The table lists the gap between filled and empty levels and substitution energy of 10 point defects in crystals that contain oxygen, all calculated with HSE06 in VASP 6.6.1.

\begin{tabular}{lrrrr}
\hline
crystal & crystal structure & defect & gap between filled and empty levels (eV) & substitution energy (eV) \\
\hline
Sc2Ge2O7 & C2/m & Sn-doped, cell of 33 atoms & 5.90 & 1.32 \\
BaGeB2O6 & R-3 & S-doped, cell of 40 atoms & 5.02 & 4.09 \\
HfO2 & P4\_2/nmc & Rh-doped, cell of 24 atoms & 2.50 & 9.90 \\
Ta2O5 & Cmmm & Ru-doped, cell of 28 atoms & 2.04 & 8.03 \\
Ba2LaTaO6 & R-3 & N-doped, cell of 30 atoms & 2.03 & 5.40 \\
In2Si2O7 & C2/m & Ga-doped, cell of 44 atoms & 1.93 & 6.16 \\
Zr3GeO8 & I-42m & P-doped, cell of 24 atoms & 1.64 & 8.01 \\
NbBr2O & – & Sb-doped, sheet, cell of 32 atoms & 1.22 & 4.58 \\
CaAl2O4 & P2\_1/m & Sn-doped, cell of 28 atoms & 1.17 & 6.84 \\
TaInO4 & P2/c & Zn-doped, cell of 24 atoms & 0.00 & 3.49 \\
\hline
\end{tabular}

In this set, the gap between filled and empty levels does not follow the substitution energy in any recognizable way. Sn-doped Sc2Ge2O7 has the lowest substitution energy of the set and Rh-doped HfO2 the highest, with 1.32 eV and 9.90 eV.

All defects here are neutral. Their energies assume that atoms are exchanged with the pure elements.